## Band gap, minimum optical phonon frequency and Fermi velocity of crystals that contain magnesium

Here are 7 crystals that contain magnesium. The columns show band gap, minimum optical phonon frequency and Fermi velocity. These are calculated values. The method is r2SCAN, and the program is the unnamed code. The atomic mass column needs no calculation. The formula fixes it.

```
crystal   structure  band gap (eV)  mean atomic mass (u)  min. optical phonon at Γ (cm⁻¹)  mean Fermi velocity (×10⁵ m/s)
Li2MgSb      P4/mmm          0.000                  40.0                           138.40                            8.70
MgZn        WC type          0.000                  44.8                           140.50                           11.26
SrMgSi        P-6m2          0.000                  46.7                           102.13                            2.80
Mg2ZnAg     Heusler          0.000                  55.5                            91.21                           13.27
Mg2AgAu     Heusler          0.000                  88.4                            77.97                           13.31
MgScTlAg      F-43m          0.000                  95.4                            78.47                            7.20
MgZrTlAg      F-43m          0.000                 106.9                            86.45                            4.68
```

The top value of the minimum optical phonon frequency belongs to MgZn: 140.50 cm⁻¹. The bottom value belongs to Mg2AgAu: 77.97 cm⁻¹. Compare the minimum optical phonon frequency with the mean atomic mass. Crystals with a higher minimum optical phonon frequency mostly have a lower mean atomic mass. This is a tendency, not a rule. Not every pair fits. MgZrTlAg has the higher minimum optical phonon frequency, 86.45 cm⁻¹ compared with 77.97 cm⁻¹ for Mg2AgAu. Its mean atomic mass, 106.9 u, is higher than the 88.4 u of Mg2AgAu. The mean minimum optical phonon frequency is 83.53 cm⁻¹ for the 4 crystals that contain silver. It is 127.01 cm⁻¹ for the remaining ones.